For 9 crystals of space group P4mm that contain oxygen I ran r2SCAN+rVV10 calculations in VASP. The table gives the resulting volume per atom and formation energy. The mean atomic mass is not computed. I derived it from the formula.

```
crystal    volume per atom (Å³)  formation energy (eV/atom)  mean atomic mass (u)
LiTiO3                     11.5                     -2.4732                 20.56
CrTeO6                     12.7                     -1.0956                 34.45
MgCdGe2O4                  13.2                     -1.4192                 43.25
MgCdSn2O4                  14.9                     -1.6093                 54.77
ZnCdSnO3                   15.5                     -1.1280                 57.42
MgPbO2                     17.2                     -1.9425                 65.88
CdSnBr2O2                  19.3                     -1.1906                 70.49
BaSnBr2O2                  21.9                     -1.8399                 74.64
MgCdPb2O4                  15.9                     -1.5342                 76.89
```

Where the volume per atom is larger, the mean atomic mass is mostly higher as well. One exception: CdSnBr2O2 has a larger volume per atom than MgCdPb2O4, 19.3 Å³ against 15.9 Å³, but its mean atomic mass is lower, 70.49 u against 76.89 u. Averaged over the 4 crystals that contain tin, the volume per atom is 17.9 Å³. For the others it is 14.1 Å³.